Entries: 12 films with (001) faces. For each, mean nearest-neighbour distance and surface energy as calculated with MEAM (LAMMPS).

```
crystal     crystal structure    film  mean nearest-neighbour distance (Å)  surface energy (J/m²)
Rh(001)                   fcc   9.5 Å                               2.6870                  2.906
ZrAg(001)              P4/nmm  13.1 Å                               2.9250                  2.541
Fe(001)                   bcc  15.6 Å                               2.4756                  2.506
Ti(001)                   fcc   8.1 Å                               2.8013                  2.478
Pt(001)                   fcc   5.9 Å                               2.7411                  2.274
Co(001)                   fcc   7.0 Å                               2.4105                  2.096
NiCu(001)                C2/m  11.5 Å                               2.4822                  1.738
Pd(001)                   fcc   7.9 Å                               2.7210                  1.734
AlN(001)            rock salt   6.1 Å                               2.0459                  1.572
NiCu2(001)             I4/mmm   5.3 Å                               2.4983                  1.395
Cu(001)                   fcc   5.4 Å                               2.5151                  1.366
Li(001)                   fcc  19.4 Å                               3.0891                  0.406
```

Range of surface energy: from 0.406 J/m² for Li(001) to 2.906 J/m² for Rh(001). Mean nearest-neighbour distance versus surface energy: no discernible pattern.